For 6 crystals of space group P4/mmm that contain tungsten, the c-axis product of resistivity and mean free path and linear thermal expansion coefficient at 300 K were calculated with PBEsol using VASP and are given below.

| crystal | c-axis product of resistivity and mean free path (×10⁻¹⁶ Ω m²) | linear thermal expansion at 300 K (×10⁻⁶/K) |
|---|---|---|
| NbW3 | 8.9 | 4.53 |
| TaNbW2 | 6.6 | 5.37 |
| NbWSi4 | 54.9 | 6.81 |
| WMoSi4 | 41.3 | 6.54 |
| TaW2Mo | 9.7 | 4.67 |
| VWSi4 | 30.8 | 7.07 |

Among these crystals, the linear thermal expansion coefficient at 300 K is largest for VWSi4, at 7.07 ×10⁻⁶/K, and smallest for NbW3, at 4.53 ×10⁻⁶/K. Crystals with a larger linear thermal expansion coefficient at 300 K mostly have a larger c-axis product of resistivity and mean free path as well. The tendency fails for TaNbW2 and NbW3. Although TaNbW2 has the larger linear thermal expansion coefficient at 300 K, 5.37 ×10⁻⁶/K against 4.53 ×10⁻⁶/K, its c-axis product of resistivity and mean free path of 6.6 ×10⁻¹⁶ Ω m² is smaller than the 8.9 ×10⁻¹⁶ Ω m² of NbW3. The 3 crystals that contain silicon have a mean linear thermal expansion coefficient at 300 K of 6.81 ×10⁻⁶/K. For the others, the mean is 4.86 ×10⁻⁶/K.